Each row of the table is one of 17 crystals that contain calcium, and the columns give the shear modulus, maximum zone-centre phonon frequency without LO shift, mean nearest-neighbour distance and minimum optical phonon frequency. All values come from calculations with PET-OMat-S, run in UPET.

```
crystal	structure	shear modulus (GPa)	max. phonon at Γ, no LO shift (cm⁻¹)	mean nearest-neighbour distance (Å)	min. optical phonon at Γ (cm⁻¹)
Ca3SiTe	P-6m2	13.77	317.38	3.1163	35
Ca2SbBr	P-6m2	10.01	195.98	3.0671	60
CaMgGe	half-Heusler	24.68	213.24	2.9426	194
SrCaCu2Sb2	P-3m1	32.51	184.76	2.8450	45
CaYAl8	Cmmm	14.77	401.03	2.7243	61
CaAl2SiPb	P3m1	5.45	330.25	2.6839	55
CaLi9Co2	P6/mmm	9.18	391.95	2.6522	29
CaLi4MgSi2	R3m	20.88	409.30	2.6459	109
CaMgAl8Co2	Cmmm	37.48	463.25	2.5256	74
CaSi6	Cmcm	40.89	442.35	2.4888	49
CaHfNi4Si4	C2/m	63.03	444.06	2.4004	101
SrCaH4	Pmn2_1	29.95	1081.43	2.3587	94
Ca2MgZnI2N2	Cmm2	12.22	544.37	2.3051	52
CaCdO2	P-3m1	29.31	432.47	2.2996	85
CaScTlN2	R3m	55.29	532.81	2.2848	92
Ca2HfPtO6	C2/m	66.32	699.78	2.1172	70
CaCrB2O6	R-3	51.08	1153.62	1.5427	179
```

CaCrB2O6 has the highest maximum zone-centre phonon frequency without LO shift in this set, 1153.62 cm⁻¹, while SrCaCu2Sb2 has the lowest, 184.76 cm⁻¹. Crystals with a higher maximum zone-centre phonon frequency without LO shift mostly have a smaller mean nearest-neighbour distance, though not in every case. Not every pair follows the trend. Ca3SiTe, whose maximum zone-centre phonon frequency without LO shift is higher than that of SrCaCu2Sb2 (317.38 cm⁻¹ versus 184.76 cm⁻¹), has a mean nearest-neighbour distance of 3.1163 Å, which is larger than the 2.8450 Å found for SrCaCu2Sb2. The mean maximum zone-centre phonon frequency without LO shift is 761.96 cm⁻¹ for the 3 crystals that contain oxygen and 425.15 cm⁻¹ for all the others.